**Calculated formation energy, Debye temperature and elastic constant C33 for crystals of space group P4/mmm**

Here you will find calculated values of the formation energy, Debye temperature and elastic constant C33 for 12 crystals of space group P4/mmm. The calculations were done with MACE-MPA-0+D3(BJ) in MACE.

```
crystal,formation energy (eV/atom),elastic Debye temperature (K),C33 (GPa)
BaSrSeO,-2.21,270.57,102
BaTiSO2,-2.60,474.52,213
Yb2SO,-2.63,286.84,231
Ba2ZrPbO6,-2.70,418.05,249
Sr2ZrPbO6,-2.65,454.59,275
Ca2ZrPbO6,-2.49,474.48,296
BaTi2SnO6,-2.86,546.27,312
Ti2SnPbO6,-2.45,523.35,318
KLaHfSnO6,-2.96,495.47,320
BaHfAl2O6,-3.08,547.72,323
Sr2HfTiO6,-3.49,573.53,343
Ce3ZrO8,-3.63,457.21,394
```

Looking at the formation energy and the elastic constant C33 side by side, one tends to fall as the other rises. Not every pair follows the trend. Ti2SnPbO6, whose formation energy is higher than that of Ba2ZrPbO6 (-2.45 eV/atom versus -2.70 eV/atom), has an elastic constant C33 of 318 GPa, which is higher than the 249 GPa found for Ba2ZrPbO6. Ca2ZrPbO6 and Yb2SO also go against the tendency. Of the two, Ca2ZrPbO6 has the higher formation energy (-2.49 eV/atom versus -2.63 eV/atom), and still its elastic constant C33 is higher, with 296 GPa for Ca2ZrPbO6 against 231 GPa for Yb2SO. The elastic constant C33 decreases step by step along Ca2ZrPbO6 296 GPa, Sr2ZrPbO6 275 GPa, Ba2ZrPbO6 249 GPa, where one element is exchanged for the one below it in the same group. The elastic constant C33 ranges from 102 GPa for BaSrSeO to 394 GPa for Ce3ZrO8.